Density and product of resistivity and mean free path for a set of crystals that contain niobium

For this exercise we took 8 crystals that contain niobium and calculated their density and product of resistivity and mean free path with PBEsol, using VASP. The results are in the table.

| crystal | structure | density (g/cm³) | resistivity × mean free path (×10⁻¹⁶ Ω m²) |
|---|---|---|---|
| NbRe2 | I4/mmm | 16.610 | 5.80 |
| TaNbW2 | C2/m | 16.143 | 6.59 |
| Ta2Nb3 | R-3m | 12.126 | 5.36 |
| Nb2WCN2 | C2 | 10.739 | 50.42 |
| NbMo3 | Fm-3m | 10.007 | 6.88 |
| NbCrMo2C2 | P3m1 | 8.327 | 10.66 |
| TiNbAl2 | I-4m2 | 5.002 | 13.55 |
| TiNbSi4 | Amm2 | 4.909 | 15.12 |

The density was highest for NbRe2 at 16.610 g/cm³ and lowest for TiNbSi4 at 4.909 g/cm³. The density and the product of resistivity and mean free path tended to move in opposite directions. Crystals whose density was higher mostly had a product of resistivity and mean free path that was smaller. Not all crystals followed this. Compared with NbCrMo2C2, Nb2WCN2 had a higher density, 10.739 g/cm³ against 8.327 g/cm³, and still a larger product of resistivity and mean free path, 50.42 ×10⁻¹⁶ Ω m² against 10.66 ×10⁻¹⁶ Ω m².